We calculated the band gaps of 9 crystals that contain oxygen. The calculations used PBE and were run in Quantum ESPRESSO. The structures used here were relaxed with PBEsol before these calculations were made. The mean atomic mass comes from the formula, not from the calculations.

```
crystal	structure	mean atomic mass (u)	band gap (eV)
PbTiO3	cubic perovskite	60.61	1.660
NaCu3O2	R-3m	40.94	1.324
GeO2	Pbcn	34.88	1.939
La3Ti2N3O4	I-4m2	51.54	1.005
KLaZrBiO6	F-43m	57.42	0.000
ZrTi2Pb3O9	P4mm	63.50	1.652
TiVO4	I4_1md	27.13	0.000
In3Ag5O4	Pm	78.98	0.000
SrRuO3	I4/mcm	47.34	0.000
```

No clear link between the band gap and the mean atomic mass appears in these results. PBE usually gives band gaps that are smaller than measured values.